**Data on band gap, ionisation energy and electron affinity for films with (100) faces that contain oxygen**

Calculations with WC in Quantum ESPRESSO supplied the band gap, ionisation energy and electron affinity shown here for 7 films with (100) faces that contain oxygen. Relaxation of the structures had been done with PBE ahead of these runs.

| crystal | crystal structure | film | band gap (eV) | ionisation energy (eV) | electron affinity (eV) |
|---|---|---|---|---|---|
| GeO2(100) | rutile | 11.2 Å | 1.7 | 8.3 | 6.61 |
| TiSiO4(100) | Cmmm | 9.4 Å | 0.7 | 7.5 | 6.82 |
| TiO2(100) | C2/m | 17.6 Å | 2.7 | 7.5 | 4.75 |
| Zr3Ti2O10(100) | – | 9 Å, Ti at the surface | 1.7 | 6.0 | 4.33 |
| Zr3Sn2O10(100) | – | 9 Å, Sn at the surface | 0.6 | 5.8 | 5.23 |
| Zr3Hf2O10(100) | – | 9 Å, Hf at the surface | 3.1 | 5.1 | 2.00 |
| ZrO2(100) | – | 9 Å, Zr at the surface | 2.9 | 5.1 | 2.19 |

Sorting by band gap shows a tendency: the larger the band gap, the smaller the electron affinity, with some departures. For GeO2(100) (band gap 1.7 eV, electron affinity 6.61 eV) and Zr3Sn2O10(100) (band gap 0.6 eV, electron affinity 5.23 eV), the tendency fails: the larger band gap belongs to GeO2(100), yet its electron affinity is larger. At 3.1 eV, the band gap of Zr3Hf2O10(100) is the largest listed. Zr3Sn2O10(100) sits at the other end with 0.6 eV.